These are calculated values, not measured ones: maximum shift of a host atom and defect formation energy for 12 germanium interstitials, computed with MACE-MPA-0 using MACE.

\begin{tabular}{lrrrr}
\hline
crystal & crystal structure & defect & max. shift of a host atom (Å) & defect formation energy (eV) \\
\hline
Si3Ge5 & P-43m & Ge interstitial, cell of 33 atoms & 0.1 & 2.77 \\
SiGe5N8 & Pm & Ge interstitial, cell of 29 atoms & 0.2 & 3.30 \\
Ge3Sn3N8 & R3 & Ge interstitial, cell of 29 atoms & 1.2 & 2.52 \\
Ti5Ge3 & P6\_3/mcm & Ge interstitial, cell of 33 atoms & 0.1 & -0.51 \\
Si3Ge & R3m & Ge interstitial, +1\% biaxial strain in the (0001) plane, cell of 53 atoms & 0.1 & 2.99 \\
Hf2Ge & I4/mcm & Ge interstitial, cell of 25 atoms & 0.6 & 5.47 \\
MgGeN2 & R3m & Ge interstitial, cell of 29 atoms & 1.6 & 3.72 \\
Si2Ge & Cm & Ge interstitial, cell of 37 atoms & 0.1 & 2.59 \\
GeSnAsP & Cm & Ge interstitial, cell of 37 atoms & 1.2 & 1.38 \\
Ge3N4 & P6\_3/m & Ge interstitial, cell of 29 atoms & 0.0 & 3.30 \\
Ge2TeS & Cm & Ge interstitial, cell of 37 atoms & 1.5 & 0.78 \\
Si6GeC5 & Pmm2 & Ge interstitial, cell of 49 atoms & 0.9 & 4.51 \\
\hline
\end{tabular}

In this table the maximum shift of a host atom and the defect formation energy show no clear relation. For the 5 crystals that contain silicon, the mean maximum shift of a host atom comes to 0.3 Å, compared with 0.9 Å for all other entries.

The defects are neutral, and their energies are for atoms exchanged with the pure elements.